We calculate the minimum direct gap and density of 9 crystals of space group P4/mmm that contain oxygen with PW91 in SIESTA and collect the values in the table below.

| crystal | minimum direct gap (eV) | density (g/cm³) |
|---|---|---|
| BaHfAl2O6 | 2.5 | 7.191 |
| ZrAl2PbO6 | 2.6 | 7.100 |
| Sr2HfSnO6 | 2.4 | 6.667 |
| SrTi2PbO6 | 2.0 | 6.532 |
| Ba2TiSnO6 | 2.3 | 6.396 |
| Sr2TiSnO6 | 2.3 | 5.520 |
| BaTiAl2O6 | 0.8 | 5.237 |
| LiLaTi2O6 | 2.2 | 4.729 |
| SrCaTi2O6 | 1.9 | 4.434 |

In most pairs of crystals, the one with the higher density also has the larger minimum direct gap. Compare SrTi2PbO6 with Sr2TiSnO6: SrTi2PbO6 has the higher density (6.532 g/cm³ versus 5.520 g/cm³) but the smaller minimum direct gap (2.0 eV versus 2.3 eV). The density ranges from 4.434 g/cm³ for SrCaTi2O6 to 7.191 g/cm³ for BaHfAl2O6. Averaged over the 6 crystals that contain titanium, the density is 5.475 g/cm³. The remaining crystals average 6.986 g/cm³.

Such calculations leave open whether all these crystals can be made, and several of them exist only as calculated structures.